# Calculated mean nearest-neighbour distance and density of states near the Fermi level for films with (001) faces

Let's look at 11 films with (001) faces. We use SIESTA with revPBE to calculate their mean nearest-neighbour distance and density of states near the Fermi level, and the table sums them up.

| crystal | crystal structure | film | mean nearest-neighbour distance (Å) | DOS within 0.2 eV of the Fermi level (states/eV per atom) |
|---|---|---|---|---|
| AuSn4(001) | Ccce | 13.3 Å | 2.89 | 0.575 |
| PdSn4(001) | Ccce | 9.8 Å | 2.75 | 0.606 |
| Ni3PdSi4(001) | – | 11 Å, Pd at the surface | 2.32 | 0.359 |
| NiSi(001) | – | 11 Å, Ni at the surface | 2.30 | 0.391 |
| Ba2IrO4(001) | – | 13 Å, Ba at the surface | 2.25 | 0.527 |
| BaIrPbO4(001) | – | 13 Å, Pb at the surface | 2.22 | 0.600 |
| Sr2VO4(001) | I4/mmm | 12.8 Å | 2.14 | 0.386 |
| AuO2(001) | – | 7 Å, Au at the surface | 2.12 | 1.277 |
| Ag2AuO6(001) | – | 7 Å, Ag at the surface | 2.11 | 1.643 |
| AuSb2O6(001) | – | 7 Å, Sb at the surface | 2.10 | 0.271 |
| Ti2N(001) | rutile | 4.5 Å | 1.98 | 1.066 |

If we scan the mean nearest-neighbour distance column, AuSn4(001) comes out on top and Ti2N(001) ends up at the bottom. If we plot density of states near the Fermi level against mean nearest-neighbour distance for these crystals, we get no clear pattern. For Ag2AuO6(001) we find a mean nearest-neighbour distance of 2.11 Å and a density of states near the Fermi level of 1.643 states/eV per atom. For AuSb2O6(001) the mean nearest-neighbour distance is about the same, 2.10 Å, but the density of states near the Fermi level is clearly different, 0.271 states/eV per atom.